For 8 crystals of three elements, we calculated the Young's modulus and transverse speed of sound with MACE-MPA-0 in MACE, and the results are listed in the table.

\begin{tabular}{lrr}
\hline
crystal & Young's modulus (GPa) & transverse speed of sound (km/s) \\
\hline
Ni3Au3Sn2 (Pm) & 59.95 & 1.285 \\
MgScAu6 (P-3m1) & 82.02 & 1.446 \\
ErAlAu (half-Heusler) & 52.50 & 1.451 \\
Pb6Se5S (C2/m) & 56.56 & 1.681 \\
Cr2AlSi (P6\_3/mmc) & 122.54 & 2.935 \\
TiWO5 (Pmn2\_1) & 157.08 & 3.321 \\
Si22SnC (P1) & 110.80 & 4.136 \\
Zr5CN4 (I4/m) & 372.68 & 4.611 \\
\hline
\end{tabular}

Of all the crystals listed, Zr5CN4 has the highest Young's modulus (372.68 GPa) and ErAlAu the lowest (52.50 GPa). On the whole, Young's modulus and transverse speed of sound move in the same direction here. Crystals with a higher Young's modulus mostly show a higher transverse speed of sound. The tendency does not hold everywhere. Take Ni3Au3Sn2 and ErAlAu: Ni3Au3Sn2 has the higher Young's modulus, 59.95 GPa against 52.50 GPa, but its transverse speed of sound of 1.285 km/s is lower than the 1.451 km/s of ErAlAu. If we split the table, the 3 crystals that contain gold average 64.82 GPa in Young's modulus, and the rest average 163.93 GPa.